**Young's modulus, elastic constant C44 and elastic constant C33 across crystals that contain indium**

What follows are the calculated Young's modulus, elastic constant C44 and elastic constant C33 of 8 crystals that contain indium. The method was MACE-MPA-0, and the program was MACE.

| crystal | structure | Young's modulus (GPa) | C44 (GPa) | C33 (GPa) |
|---|---|---|---|---|
| InFeO3 | R32 | 176 | 64 | 251.5 |
| Al5InPN5 | P3m1 | 161 | 46 | 262.2 |
| ZnGaIn3CdO8 | R3m | 131 | 45 | 213.1 |
| InCu3Au3Sn5 | P3m1 | 48 | 22 | 110.6 |
| In2PN | P3m1 | 77 | 21 | 149.6 |
| In2AsP | R3m | 64 | 21 | 106.0 |
| InSn3 | I-42d | 22 | 4 | 71.6 |
| InAuSn | I4/mmm | 17 | 1 | 83.2 |

In most cases, the crystals with the higher elastic constant C33 also show the higher Young's modulus. Compare Al5InPN5 with InFeO3. The elastic constant C33 is 262.2 GPa for Al5InPN5 and 251.5 GPa for InFeO3. The Young's modulus is 161 GPa for Al5InPN5 and 176 GPa for InFeO3. So Al5InPN5 has the higher elastic constant C33 but the lower Young's modulus. Crystals that contain tin number 3 here. They have a mean Young's modulus of 29 GPa, while the others have one of 122 GPa. At the top of the Young's modulus scale sits InFeO3, with 176 GPa. At the bottom sits InAuSn, with 17 GPa.